Longitudinal speed of sound, Poisson's ratio, band gap and transverse speed of sound for a set of crystals of three elements

The following 6 crystals of three elements were calculated with optB88-vdW in CP2K 2026.2, and the table gives their longitudinal speed of sound, Poisson's ratio, band gap and transverse speed of sound.

```
crystal	structure	longitudinal speed of sound (km/s)	Poisson's ratio	band gap (eV)	transverse speed of sound (km/s)
Si2Ge3Sn	Imm2	5.190	0.20	0.19	3.177
Na2ClF	P4/mmm	5.225	0.24	5.25	3.063
TiPdSn	half-Heusler	4.811	0.33	0.52	2.425
In2SbAs	R3m	3.564	0.29	0.00	1.934
Ca3Tl2Cd	P-3m1	3.085	0.26	0.00	1.750
AuSnAs	C2	3.088	0.29	0.00	1.684
```

Si2Ge3Sn and Na2ClF have nearly the same longitudinal speed of sound (5.190 km/s and 5.225 km/s) but clearly different band gaps (0.19 eV and 5.25 eV). There is a tendency for the band gap to be larger in crystals whose longitudinal speed of sound is higher, with some exceptions. The tendency does not hold for Si2Ge3Sn compared with TiPdSn. With a higher longitudinal speed of sound (5.190 km/s, against 4.811 km/s for TiPdSn), Si2Ge3Sn has a smaller band gap, 0.19 eV against 0.52 eV.